**Table of outward shift of the neighbours, maximum shift of a host atom and gap between filled and empty levels for selenium vacancies**

This table gives calculated values of the outward shift of the neighbours, maximum shift of a host atom and gap between filled and empty levels for 10 selenium vacancies. The calculations were carried out with rev-vdW-DF2 in VASP.

| crystal | crystal structure | defect | mean outward shift of neighbours (Å) | max. shift of a host atom (Å) | gap between filled and empty levels (eV) |
|---|---|---|---|---|---|
| WMoTe3Se | P3m1 | Se vacancy, cell of 23 atoms | 0.0 | 0.03 | 0.00 |
| PtSn3Se8 | P-3m1 | Se vacancy (site 2 of 4), cell of 35 atoms | 0.0 | 0.09 | 0.00 |
| MoTeSe | P-3m1 | Se vacancy, +1.2% biaxial strain in the (0001) plane, cell of 23 atoms | 0.0 | 0.04 | 0.00 |
| In2TeSe | P3m1 | Se vacancy (site 2 of 2), cell of 31 atoms | −0.2 | 0.24 | 0.13 |
| GeSb2Se4 | – | Se vacancy (site 4 of 4), sheet, cell of 27 atoms | −0.1 | 0.11 | 0.19 |
| MoSe2 | P6_3/mmc | Se vacancy, cell of 23 atoms | 0.0 | 0.05 | 0.25 |
| WMo3Se4S4 | Pm | Se vacancy (site 4 of 4), cell of 23 atoms | −0.1 | 0.09 | 0.51 |
| GeSe | Pnma | Se vacancy, cell of 31 atoms | −0.4 | 0.49 | 0.55 |
| W3MoSe8 | Pmm2 | Se vacancy (site 3 of 4), cell of 23 atoms | −0.1 | 0.10 | 0.58 |
| W2Mo2Se7S | P3m1 | Se vacancy (site 1 of 7), cell of 35 atoms | −0.1 | 0.09 | 0.59 |

Among the crystals in the table, the Se vacancy in GeSe has the largest maximum shift of a host atom, at 0.49 Å, and the Se vacancy in WMoTe3Se the smallest, at 0.03 Å. The maximum shift of a host atom and the outward shift of the neighbours tend to move in opposite directions: most crystals with a larger maximum shift of a host atom have a smaller outward shift of the neighbours. Averaged over the 6 crystals that contain molybdenum, the maximum shift of a host atom is 0.07 Å. For the remaining crystals the mean is 0.23 Å.